# Net spin moment per atom and Fermi velocity of elemental crystals

Table lists 7 elemental crystals with net spin moment per atom and Fermi velocity, calculated with PBEsol in Elk. Structures relaxed beforehand with PBE.

| crystal | structure | net moment per atom (μB) | mean Fermi velocity (×10⁵ m/s) |
|---|---|---|---|
| Gd | bcc | 7.6 | 2.175 |
| Sm | hcp | 6.7 | 0.625 |
| Nd | bcc | 4.2 | 1.025 |
| Co | bcc | 1.7 | 3.140 |
| Co | fcc | 1.6 | 3.687 |
| Co | hcp | 1.6 | 3.329 |
| Ir | bcc | 0.5 | 3.660 |

Where the net spin moment per atom is larger, the Fermi velocity is mostly lower. Exception: Gd has the larger net spin moment per atom (7.6 μB vs 6.7 μB for Sm), but its Fermi velocity is higher (2.175 ×10⁵ m/s vs 0.625 ×10⁵ m/s).